**Crystals of space group R-3c that contain oxygen: calculated lattice parameter c, density and band gap**

We calculate the lattice parameter c, density and band gap of 9 crystals of space group R-3c that contain oxygen with vdW-DF-cx, using SIESTA, and collect the results in the table below. You do not need a calculation for the mean atomic mass, since the formula already gives it.

\begin{tabular}{lrrrr}
\hline
crystal & c (Å) & density (g/cm³) & mean atomic mass (u) & band gap (eV) \\
\hline
ScBO3 & 15.15 & 3.46 & 21 & 4.3 \\
LiNbO3 & 13.59 & 4.56 & 30 & 2.4 \\
GaBO3 & 14.19 & 4.87 & 26 & 3.9 \\
YAlO3 & 12.65 & 5.35 & 33 & 5.0 \\
AlInO3 & 12.88 & 6.23 & 38 & 2.0 \\
LaAlO3 & 13.12 & 6.49 & 43 & 3.8 \\
LuBO3 & 16.07 & 6.88 & 47 & 5.1 \\
LaGaO3 & 13.35 & 7.15 & 51 & 3.5 \\
AlBiO3 & 13.02 & 8.63 & 57 & 2.3 \\
\hline
\end{tabular}

As the density rises, the mean atomic mass tends to rise too. Compare GaBO3 and LiNbO3: the density is 4.87 g/cm³ for GaBO3 and 4.56 g/cm³ for LiNbO3, while the mean atomic mass is 26 u and 30 u. So GaBO3 has the higher density but a lower mean atomic mass. The volume per atom decides the comparison here. It reaches 10.76 Å³ in LiNbO3 but only 8.76 Å³ in GaBO3, so LiNbO3 ends up less dense even with its heavier atoms. AlBiO3 has the highest density in the table, 8.63 g/cm³, and ScBO3 has the lowest, 3.46 g/cm³. If you average the density over the 3 crystals that contain boron, you get 5.07 g/cm³. For the remaining crystals you get 6.40 g/cm³.